Point defects in crystals that contain selenium: distance to the site's neighbours and change in volume per atom

This table gives calculated values of the distance to the site's neighbours and change in volume per atom for 10 point defects in crystals that contain selenium, obtained with r2SCAN+rVV10 in VASP 6.6.1.

| crystal | crystal structure | defect | mean distance to neighbours (Å) | change in volume (%) |
|---|---|---|---|---|
| HgSe | P3_221 | Pt-doped, cell of 24 atoms | 2.469 | −3.27 |
| W4TeSe3S4 | Pm | 12.5% Cr | 2.403 | −0.92 |
| ZrSe2 | CdI2 type | Au-doped, cell of 27 atoms | 2.667 | −0.55 |
| NbWSe4 | P-3m1 | Cr-doped, cell of 36 atoms | 2.475 | −0.43 |
| Ga2TeSe | P6_3mc | Bi-doped, +0.8% biaxial strain in the (0001) plane, cell of 32 atoms | 2.707 | −0.35 |
| W2TeSe3 | P3m1 | 16.7% Sb | 2.779 | −0.32 |
| GaSe | R3m | 12.5% Br, −1.5% biaxial strain in the (0001) plane | 2.722 | 0.01 |
| TiSnSeS3 | P3m1 | Te-doped, cell of 24 atoms | 2.803 | 1.87 |
| Pd2Te2SeS | Pm | I-doped, cell of 24 atoms | 2.760 | 3.19 |
| TaWSe4 | P-6m2 | Sb-doped, cell of 24 atoms | 2.702 | 4.27 |

Crystals with a larger change in volume per atom tend to have a larger distance to the site's neighbours. Compare Sb-doped TaWSe4 (change in volume per atom 4.27 %, distance to the site's neighbours 2.702 Å) with W2TeSe3 with 16.7% Sb (change in volume per atom −0.32 %, distance to the site's neighbours 2.779 Å). The change in volume per atom is larger for Sb-doped TaWSe4, but the distance to the site's neighbours is smaller, contrary to the tendency. The change in volume per atom ranges from −3.27 % for Pt-doped HgSe to 4.27 % for Sb-doped TaWSe4.